Notes on crystals that contain oxygen: volume per atom, density and minimum direct gap

The following 9 crystals that contain oxygen were calculated with PBE+U+D3(BJ). The program was the unnamed code. The table shows their volume per atom, density and minimum direct gap.

\begin{tabular}{lrrr}
\hline
crystal & volume per atom (Å³) & density (g/cm³) & minimum direct gap (eV) \\
\hline
AlInCu2O4 (P-3m1) & 12.010 & 5.8 & 1.9 \\
Na3AgO2 (R-3m) & 19.371 & 3.0 & 1.6 \\
ScInCu2O4 (P-3m1) & 13.412 & 5.4 & 1.9 \\
AgAu3O2 (R-3m) & 17.721 & 11.4 & 1.1 \\
GaInCu2O4 (P-3m1) & 12.610 & 6.2 & 1.6 \\
Mg3Zn2HgO6 (C2) & 12.798 & 5.4 & 1.2 \\
Mg5ZnO6 (P4/mmm) & 9.425 & 4.2 & 3.7 \\
Cu3AgO2 (R-3m) & 14.192 & 6.4 & 0.3 \\
Zr3TiO8 (Pmm2) & 11.000 & 5.7 & 3.2 \\
\hline
\end{tabular}

- An inverse trend is visible. Crystals with a larger minimum direct gap mostly show a smaller volume per atom.
- Compare Na3AgO2 and Cu3AgO2. The minimum direct gap of Na3AgO2 is larger, at 1.6 eV against 0.3 eV. Yet its volume per atom is larger: 19.371 Å³ against 14.192 Å³.
- Consider the 3 crystals that contain silver. Their mean minimum direct gap is 1.0 eV. The remaining crystals average 2.2 eV.

These calculations cannot tell us whether every crystal listed can be made. Some are known only on paper.